### Results for crystals of space group P6/mmm: minimum optical phonon frequency and maximum zone-centre phonon frequency without LO shift

The following 10 crystals of space group P6/mmm were calculated with PET-OMat-S in UPET, and the table gives their minimum optical phonon frequency and maximum zone-centre phonon frequency without LO shift.

\begin{tabular}{lrr}
\hline
crystal & min. optical phonon at Γ (cm⁻¹) & max. phonon at Γ, no LO shift (cm⁻¹) \\
\hline
BaZrNi10 & 77 & 342 \\
Ru6MoSi6 & -162 & 495 \\
FeSb & 50 & 212 \\
HfPt6Si6 & -95 & 458 \\
YCd3Si2 & -90 & 263 \\
YMg3Si2 & 57 & 397 \\
Ni6MoSi6 & -60 & 469 \\
SrZrNi10 & 82 & 351 \\
ScCo3B2 & 154 & 670 \\
CaZrNi10 & 81 & 367 \\
\hline
\end{tabular}

Of the crystals listed, ScCo3B2 has the highest minimum optical phonon frequency, at 154 cm⁻¹, and Ru6MoSi6 the lowest, at -162 cm⁻¹. No clear relation between the minimum optical phonon frequency and the maximum zone-centre phonon frequency without LO shift is apparent in this table. Along the series CaZrNi10 81 cm⁻¹, SrZrNi10 82 cm⁻¹, BaZrNi10 77 cm⁻¹, the minimum optical phonon frequency rises at some steps and falls at others. A mean minimum optical phonon frequency of -70 cm⁻¹ is found for the 5 crystals that contain silicon, and one of 89 cm⁻¹ for the rest.

Following the usual convention, the table reports imaginary phonon frequencies as negative values. A structure with at least one such frequency is not stable in this form.